# Calculated electron affinity, ionisation energy and band gap for films with (11-20) faces

For 11 films with (11-20) faces we now have electron affinity, ionisation energy and band gap, calculated at the PBEsol level in CP2K. They are all in the table. The crystal structures were relaxed beforehand with r2SCAN.

| crystal | crystal structure | film | electron affinity (eV) | ionisation energy (eV) | band gap (eV) |
|---|---|---|---|---|---|
| LiSbO3(11-20) | R-3 | 7.8 Å | 5.411 | 7.452 | 2.04 |
| TiO2(11-20) | P6_222 | 9.5 Å | 4.301 | 7.247 | 2.95 |
| AlAs(11-20) | wurtzite | 10.0 Å | 3.758 | 5.329 | 1.57 |
| GaInAs2(11-20) | P3m1 | 8.3 Å | 3.938 | 5.125 | 1.19 |
| In3P2N(11-20) | P3m1 | 5.9 Å | 4.607 | 5.124 | 0.52 |
| Ga2BAs3(11-20) | P3m1 | 7.7 Å | 4.252 | 4.950 | 0.70 |
| LiBC(11-20) | P6_3/mmc | 6.9 Å | 3.605 | 4.635 | 1.03 |
| SnPbTeSe(11-20) | R3m | 8.8 Å | 3.770 | 4.582 | 0.81 |
| SnPb2Se3(11-20) | P-3m1 | 8.6 Å | 3.677 | 4.451 | 0.77 |
| CaZn2P2(11-20) | P-3m1 | 6.0 Å | 3.572 | 4.341 | 0.77 |
| BaSrO2(11-20) | P-6m2 | 3.6 Å | 0.843 | 1.984 | 1.14 |

In most cases the crystal with the larger electron affinity also has the higher ionisation energy. Ga2BAs3(11-20) and AlAs(11-20) don't fit this. The electron affinity of Ga2BAs3(11-20) is larger (4.252 eV vs. 3.758 eV), but its ionisation energy of 4.950 eV is lower than the 5.329 eV of AlAs(11-20).